Lattice parameter b and lattice parameter a of crystals of space group Cmm2

11 crystals of space group Cmm2 with their lattice parameter b and lattice parameter a, calculated with rigid-ion Morse in LAMMPS 22 Jul 2025. The mean atomic mass is not a calculated result. It follows from the formula.

```json
[
  {"crystal": "Zr2GeSnO8", "b (Å)": 6.69, "a (Å)": 6.693, "mean atomic mass (u)": 41.8},
  {"crystal": "Ti2Sn3O10", "b (Å)": 6.65, "a (Å)": 6.603, "mean atomic mass (u)": 40.8},
  {"crystal": "Zr2SiSnO8", "b (Å)": 6.64, "a (Å)": 6.636, "mean atomic mass (u)": 38.1},
  {"crystal": "Zr2TiSiO8", "b (Å)": 6.58, "a (Å)": 6.562, "mean atomic mass (u)": 32.2},
  {"crystal": "Zr2SiGeO8", "b (Å)": 6.53, "a (Å)": 6.509, "mean atomic mass (u)": 34.3},
  {"crystal": "TiSiSn2O8", "b (Å)": 6.48, "a (Å)": 6.495, "mean atomic mass (u)": 36.8},
  {"crystal": "ZrSiGe2O8", "b (Å)": 6.48, "a (Å)": 6.197, "mean atomic mass (u)": 32.7},
  {"crystal": "ZrSi2GeO8", "b (Å)": 6.44, "a (Å)": 6.132, "mean atomic mass (u)": 29.0},
  {"crystal": "SiGeSn2O8", "b (Å)": 6.43, "a (Å)": 6.433, "mean atomic mass (u)": 38.8},
  {"crystal": "SiGe2SnO8", "b (Å)": 6.40, "a (Å)": 6.207, "mean atomic mass (u)": 35.0},
  {"crystal": "Si2GeSnO8", "b (Å)": 6.36, "a (Å)": 6.154, "mean atomic mass (u)": 31.3}
]
```

Crystals with a larger lattice parameter a mostly have a larger lattice parameter b. An exception is SiGeSn2O8: its lattice parameter a is larger than that of ZrSiGe2O8 (6.433 Å against 6.197 Å), yet its lattice parameter b is smaller (6.43 Å against 6.48 Å).

The same holds for SiGe2SnO8 against ZrSi2GeO8, where the lattice parameter a is larger for SiGe2SnO8 (6.207 Å against 6.132 Å) while the lattice parameter b is smaller (6.40 Å against 6.44 Å). The 7 crystals that contain germanium have a mean lattice parameter b of 6.48 Å, the others 6.59 Å.